The density of states near the Fermi level and work function were calculated for 14 films that contain nickel. The method is LDA. The program is CP2K. The structures come from an earlier relaxation with PBE.

| crystal | crystal structure | film | DOS within 0.2 eV of the Fermi level (states/eV per atom) | work function (eV) |
|---|---|---|---|---|
| CrNiTe2(11-20) | – | 8 Å, Te at the surface | 0.781 | 4.7 |
| In2Ni3Sb2(010) | Cm | 10.2 Å | 0.601 | 4.7 |
| TiNiGe2(110) | Pmn2_1 | 9.8 Å | 0.656 | 4.6 |
| Ni3Te2(010) | P2_1/m | 7.6 Å | 1.085 | 4.8 |
| Ni2SiGe(010) | Pmc2_1 | 5.7 Å | 0.665 | 4.5 |
| Zr2NiP(010) | P2_1/m | 7.3 Å | 0.928 | 3.9 |
| ZrNi(010) | Cmcm | 10.0 Å | 0.935 | 3.9 |
| VNi2(100) | Immm | 6.3 Å | 1.239 | 4.6 |
| Al4Ni(10-11) | R-3m | 7.3 Å | 0.467 | 4.3 |
| AlNiCu(110) | half-Heusler | 9.9 Å | 0.485 | 4.6 |
| FeNi6(100) | C2/m | 4.1 Å | 1.612 | 4.9 |
| NiSi2(111) | fluorite | 15.7 Å | 0.332 | 4.7 |
| CaNi2Si2(100) | I4/mmm | 8.0 Å | 0.587 | 4.2 |
| Co2NiSi6(100) | I4/mmm | 7.6 Å | 0.530 | 5.2 |

The work function varies without a clear pattern as the density of states near the Fermi level changes.